The following table collects calculated values of the change in volume per atom and distance to the site's neighbours for 12 point defects in crystals that contain indium. Each value was obtained with PET-OMAD-S, as implemented in UPET.

```
crystal      crystal structure                      defect  change in volume (%)  mean distance to neighbours (Å)
InBi                    P4/nmm                      25% Sn                  −3.0                            3.188
Ti4AlInC2                P-6m2  Si-doped, cell of 32 atoms                  −1.0                            2.936
In3Bi3S8                  R-3m  Pb-doped, cell of 28 atoms                   4.8                            2.921
InRh                 CsCl type  Pb-doped, cell of 32 atoms                   0.8                            2.781
GaInSbP                   P3m1  Hg-doped, cell of 36 atoms                  −1.0                            2.676
InCuTe2                  I-42d  Ga-doped, cell of 32 atoms                  −1.2                            2.675
Al2In3As2P3                 Cm                    11.1% Si                   0.6                            2.532
CuInS2                   I-42d                      10% Cd                   2.0                            2.521
NaInO2                    R-3m                    14.3% Pb                   4.0                            2.507
YScInN3                   Imm2   O-doped, cell of 30 atoms                  −0.1                            2.386
Ga4InP5                    R3m                      25% Zn                  −0.7                            2.363
In2O3                     R-3c                    12.5% Ga                  −3.2                            2.048
```

The change in volume per atom ranges from −3.2 % for In2O3 with 12.5% Ga to 4.8 % for Pb-doped In3Bi3S8. There is no discernible relation between the distance to the site's neighbours and the change in volume per atom in these data. The distance to the site's neighbours hardly separates Al2In3As2P3 with 11.1% Si (2.532 Å) from NaInO2 with 14.3% Pb (2.507 Å). The change in volume per atom does, with 0.6 % against 4.0 %.